The values below are shear modulus and transverse speed of sound of 8 crystals that contain nickel, computed with PET-OMat-S as implemented in UPET.

| crystal | shear modulus (GPa) | transverse speed of sound (km/s) |
|---|---|---|
| FeNiIr2 (P4/mmm) | 124.34 | 2.788 |
| NiCuRu (I4mm) | 80.64 | 2.824 |
| Nb8AlNi2Si (P422) | 77.43 | 3.174 |
| TiNi2RuSi8 (P2/m) | 54.16 | 3.406 |
| ScInNi2 (Heusler) | 47.94 | 2.534 |
| NiCu2AuSn2 (I4mm) | 33.39 | 1.817 |
| Mn2NiAgSb2 (R3m) | 25.32 | 1.865 |
| NiCu3Se2S2 (Cmm2) | 14.94 | 1.736 |

The transverse speed of sound generally follows the shear modulus: a higher shear modulus mostly comes with a higher transverse speed of sound. The tendency does not hold for FeNiIr2 and TiNi2RuSi8. With 124.34 GPa against 54.16 GPa, FeNiIr2 leads in shear modulus, while its transverse speed of sound of 2.788 km/s is lower than the 3.406 km/s of TiNi2RuSi8. Of all entries, FeNiIr2 has the highest shear modulus, 124.34 GPa, and NiCu3Se2S2 the lowest, 14.94 GPa.